What you see in the table are the volume per atom and band gap of 10 crystals of three elements, calculated with PBE+D3 using CP2K 2026.2. Unlike the other columns, the mean atomic mass is fixed by the formula alone.

```
crystal   structure  volume per atom (Å³)  band gap (eV)  mean atomic mass (u)
ZnGeN2       Pna2_1                11.682          1.730                    42
ZnSnO3         C2/m                13.177          1.192                    46
NaSrP         P-62m                25.271          1.317                    47
BaAg2Se2     I4/mmm                24.502          0.713                   102
AlGaBi2         R3m                33.063          0.000                   129
Sn4SeS7          Cm                23.773          0.943                    65
AlGa2As3      I-4m2                23.261          0.713                    65
LaAlO3         Imma                11.003          3.662                    43
CdSnO2       P4/nmm                16.935          1.087                    66
LaGaO3         R-3c                12.110          3.326                    51
```

Of all the crystals here, LaAlO3 has the largest band gap, at 3.662 eV, and AlGaBi2 has the smallest, at 0.000 eV. The mean atomic mass and the band gap mostly pull in opposite directions here. Where the mean atomic mass is higher, the band gap is usually smaller.

Not every pair fits. For LaGaO3 the mean atomic mass is 51 u and for ZnSnO3 it is 46 u, so LaGaO3 is ahead there. Its band gap, however, is larger: 3.326 eV for LaGaO3, 1.192 eV for ZnSnO3. For the 4 crystals that contain oxygen, the band gap averages 2.317 eV, compared with 0.903 eV for the remaining ones.